# Basal-plane Drude plasma energy, volume per atom and formation energy calculated for crystals that contain antimony

The table gives the basal-plane Drude plasma energy, volume per atom and formation energy calculated for 13 crystals that contain antimony. The calculations were performed with VASP 6.6.1 at the PBE level. It is generally found that PBE gives volumes slightly above the measured values and, correspondingly, densities slightly below them.

| crystal | structure | basal-plane Drude plasma energy (eV) | volume per atom (Å³) | formation energy (eV/atom) |
|---|---|---|---|---|
| TiAlSb2 | P-4m2 | 1.80 | 31.1 | 0.0857 |
| InAu2Sb | P-6m2 | 6.58 | 23.7 | −0.1614 |
| AlInSbN | R3m | 3.26 | 22.3 | 0.0190 |
| CuAuSnSb | P3m1 | 7.15 | 21.8 | −0.0847 |
| PdSb | NiAs type | 6.75 | 21.1 | −0.4296 |
| MnSb | NiAs type | 4.76 | 20.3 | −0.0379 |
| MoSb | WC type | 4.09 | 20.0 | 0.2518 |
| Al2SbP | R-3m | 6.83 | 19.9 | −0.1398 |
| NiSb | NiAs type | 6.37 | 17.6 | −0.2708 |
| InNi2Sb | P-6m2 | 6.94 | 17.6 | −0.1992 |
| InCo2Sb | P-6m2 | 5.97 | 17.5 | 0.0561 |
| FeSb | NiAs type | 5.01 | 17.5 | 0.0180 |
| Al3SbN2 | P3m1 | 6.69 | 15.7 | −0.7365 |

In most cases, the basal-plane Drude plasma energy is lower where the formation energy is higher. A deviation is observed for CuAuSnSb compared with NiSb. Its formation energy is higher (−0.0847 eV/atom against −0.2708 eV/atom), but its basal-plane Drude plasma energy (7.15 eV) is higher than that of NiSb (6.37 eV). The basal-plane Drude plasma energy ranges from 1.80 eV for TiAlSb2 to 7.15 eV for CuAuSnSb.